**Crystals that contain gallium, with calculated minimum direct gaps**

Calculated data: minimum direct gaps of 18 crystals that contain gallium. Method: PBEsol. Program: ABINIT 10.8.3. The mean atomic mass is not a calculated result. It follows from the formula.

```
crystal,structure,minimum direct gap (eV),mean atomic mass (u)
YAlGa2As4,Pm,0.35,69
Ga2In2AsP3,Pmm2,0.52,67
GaBAsN,Pmn2_1,0.63,42
Ga3AlAs4,P-4m2,0.72,67
Ga3AlAs4,P-43m,0.73,67
Ga2InP3,P3m1,0.92,58
Ga2AsP,I-42d,1.09,61
Al2GaAs3,I-4m2,1.17,58
Ga3InP4,P-4m2,1.27,56
GaP,wurtzite,1.30,50
AlGa2InP4,Amm2,1.30,51
Y3ScGa4In4N12,P3m1,1.38,51
Sc3GaN4,P-3m1,1.49,33
AlGa5P6,P3m1,1.65,47
Sc2GaN3,P3m1,2.47,34
Y2Al3GaN6,Cm,2.49,34
RbGaH8N4,P4/n,3.16,16
Al4GaBN6,P3m1,3.52,23
```

The mean atomic mass mostly runs against the minimum direct gap. A larger minimum direct gap tends to mean a lower mean atomic mass. An example that breaks the trend is Al2GaAs3, whose minimum direct gap of 1.17 eV is larger than the 0.63 eV of GaBAsN, but whose mean atomic mass of 58 u is higher than the 42 u of GaBAsN. Minimum direct gap ranges from 0.35 eV for YAlGa2As4 to 3.52 eV for Al4GaBN6.